Below are volume per atom, lattice parameter c and estimated Vickers hardness of 11 crystals of space group C222 that contain arsenic, all computed with GFN1-xTB using tblite.

\begin{tabular}{lrrr}
\hline
crystal & volume per atom (Å³) & c (Å) & estimated Vickers hardness (GPa) \\
\hline
In3As2P & 27.5 & 6.04 & 3 \\
In3AsP2 & 27.0 & 6.00 & 3 \\
Al4GaInAs6 & 22.6 & 5.70 & 3 \\
In6AsP5 & 26.8 & 5.99 & 4 \\
Al2Ga3InAs6 & 23.3 & 5.73 & 4 \\
Al4Ga2SbAs4P & 22.8 & 5.68 & 4 \\
AlGa2As3 & 23.2 & 5.70 & 4 \\
Al6SbAsP4 & 21.9 & 5.61 & 5 \\
Al2Ga4As5P & 22.9 & 5.69 & 5 \\
Al6AsP5 & 21.4 & 5.56 & 6 \\
B6SbAsP4 & 12.8 & 4.69 & 18 \\
\hline
\end{tabular}

Broadly, a crystal with a larger lattice parameter c also has a larger volume per atom. Compared with Al2Ga4As5P, Al4GaInAs6 has a larger lattice parameter c (5.70 Å, 5.69 Å) and still a smaller volume per atom (22.6 Å³, 22.9 Å³).